Crystals of four elements: effective hole mass and mean nearest-neighbour distance

This table gives calculated values of the effective hole mass and mean nearest-neighbour distance for 10 crystals of four elements. The calculations were carried out with r2SCAN+D3(BJ) in VASP 6.6.1.

<table>
<tr><th>crystal</th><th>hole mass (mₑ)</th><th>mean nearest-neighbour distance (Å)</th></tr>
<tr><td>GaBAsN (P-6m2)</td><td>0.190</td><td>1.891</td></tr>
<tr><td>TiSnSe2S2 (P3m1)</td><td>0.209</td><td>2.543</td></tr>
<tr><td>GaInTeSe (R3m)</td><td>0.231</td><td>2.632</td></tr>
<tr><td>Ga2In2Se3S (Cm)</td><td>0.284</td><td>2.508</td></tr>
<tr><td>Al2B2P3N (Fmm2)</td><td>0.395</td><td>1.869</td></tr>
<tr><td>Ga4In4Se7S (P3m1)</td><td>0.440</td><td>2.540</td></tr>
<tr><td>ZrHf2Se2S4 (C2/m)</td><td>0.716</td><td>2.563</td></tr>
<tr><td>K2Hg3Pb2S8 (C2)</td><td>0.943</td><td>2.531</td></tr>
<tr><td>WMoSe2S2 (P-3m1)</td><td>1.104</td><td>2.447</td></tr>
<tr><td>Bi2SeSCl2 (Pmc2_1)</td><td>2.042</td><td>2.762</td></tr>
</table>

Among the crystals in the table, Bi2SeSCl2 has the largest mean nearest-neighbour distance, at 2.762 Å, and Al2B2P3N the smallest, at 1.869 Å. The effective hole mass does not follow the mean nearest-neighbour distance in any evident way here.